For 9 films with (001) faces I computed ionisation energy, electron affinity and minimum direct gap at the WC level in SIESTA 5.4.2. The table gives the values. I took the crystal structures from a previous relaxation with PBEsol.

| crystal | crystal structure | film | ionisation energy (eV) | electron affinity (eV) | minimum direct gap (eV) |
|---|---|---|---|---|---|
| SiGe2F(001) | – | 10 Å, H-capped, F at the surface | 6.81 | 6.174 | 0.6 |
| PbS(001) | rock salt | 14.8 Å | 4.21 | 3.513 | 0.7 |
| SrWO4(001) | I4_1/a | 5.9 Å | 6.74 | 2.256 | 4.5 |
| SiGeN2O(001) | P2_1 | 14.4 Å | 6.43 | 3.626 | 3.1 |
| CaTe(001) | rock salt | 15.7 Å | 4.51 | 2.744 | 1.8 |
| ZnSiO3(001) | C2/m | 16.6 Å | 7.71 | 4.834 | 2.9 |
| HfGeO4(001) | P2/c | 4.9 Å | 5.51 | 2.914 | 2.6 |
| CsSrBr3(001) | Pnma | 8.1 Å | 6.05 | 1.483 | 4.6 |
| ZrHfO4(001) | P2_1 | 5.2 Å | 4.35 | 0.959 | 3.6 |

Sorting by minimum direct gap shows a tendency: the crystals with a larger minimum direct gap mostly have a smaller electron affinity. An exception is SiGeN2O(001): its minimum direct gap (3.1 eV) is larger than that of CaTe(001) (1.8 eV), yet its electron affinity (3.626 eV) is larger than that of CaTe(001) (2.744 eV). I find the largest minimum direct gap for CsSrBr3(001) (4.6 eV) and the smallest for SiGe2F(001) (0.6 eV). Among the entries, 5 crystals contain oxygen. Their mean minimum direct gap comes to 3.3 eV, while the remaining crystals give 1.9 eV.